Band gap on the k-point mesh and volume per atom of crystals of four elements

For 8 crystals of four elements, band gap on the k-point mesh and volume per atom were computed using PBE+U in VASP 6.6.1, and the results are collected below. Zero stands for any gap under 0.1 eV.

```
crystal              gap on the k-point mesh (eV)  volume per atom (Å³)
RbAlFeF6 (Imma)                              3.88                  14.9
K2FeTe2O6 (C2/m)                             2.94                  17.7
LuYV2O6 (Pmc2_1)                             1.94                  11.4
KVSi3O9 (P-6c2)                              1.68                  13.6
Li3Mn5Ag4O12 (C2/m)                          0.81                  12.1
Mn4CoNi3O12 (C2/m)                           0.50                   9.7
MnAl2BiO6 (R3)                               0.00                  10.7
In2FeNiO6 (C2/c)                             0.00                  11.3
```

Broadly, where the volume per atom is larger, the band gap on the k-point mesh is larger too. Compare In2FeNiO6 with Mn4CoNi3O12. The volume per atom of In2FeNiO6 is 11.3 Å³, that of Mn4CoNi3O12 9.7 Å³, and yet the band gap on the k-point mesh of In2FeNiO6 (0.00 eV) is smaller than that of Mn4CoNi3O12 (0.50 eV).